## Films with (110) faces: surface energy, ionisation energy, minimum direct gap and mean nearest-neighbour distance

Below are the calculated surface energy, ionisation energy, minimum direct gap and mean nearest-neighbour distance of 9 films with (110) faces. The calculations used PBEsol as implemented in the unnamed code.

```
crystal	crystal structure	film	surface energy (J/m²)	ionisation energy (eV)	minimum direct gap (eV)	mean nearest-neighbour distance (Å)
Ba2Sn3O8(110)	C2/m	5.7 Å	0.8	4.92	2.202	2.1118
AlInP2(110)	Pmc2_1	10.4 Å	0.7	5.46	1.502	2.3770
Sr2ZnAsP(110)	Cmc2_1	8.2 Å	0.9	3.05	1.126	2.5717
ZnO(110)	P4_2/mnm	9.8 Å	1.0	5.92	1.115	1.8977
CuBSe2(110)	I-42d	7.4 Å	0.4	5.09	1.083	2.0993
K2O(110)	antifluorite	4.5 Å	0.3	2.29	1.031	2.5351
GaCuSe2(110)	I-42d	13.8 Å	0.4	5.07	0.824	2.3678
WSiO4(110)	I4_1md	4.3 Å	0.9	5.73	0.634	1.7271
AlAs(110)	zinc blende	6.0 Å	0.9	5.38	0.530	2.4436
```

In ionisation energy, the table spans from K2O(110), at 2.29 eV, up to ZnO(110), at 5.92 eV. Crystals with a higher ionisation energy tend to have a smaller mean nearest-neighbour distance, though not in every case. A departure from this pattern is seen for AlAs(110) and Ba2Sn3O8(110). Their ionisation energies are 5.38 eV and 4.92 eV, so AlAs(110) has the higher ionisation energy, but the mean nearest-neighbour distances are 2.4436 Å and 2.1118 Å, so the mean nearest-neighbour distance of AlAs(110) is larger. The same kind of deviation appears for AlInP2(110) and CuBSe2(110). With 5.46 eV, AlInP2(110) has the higher ionisation energy of the two (against 5.09 eV for CuBSe2(110)), and yet its mean nearest-neighbour distance of 2.3770 Å is larger than the value of 2.0993 Å for CuBSe2(110).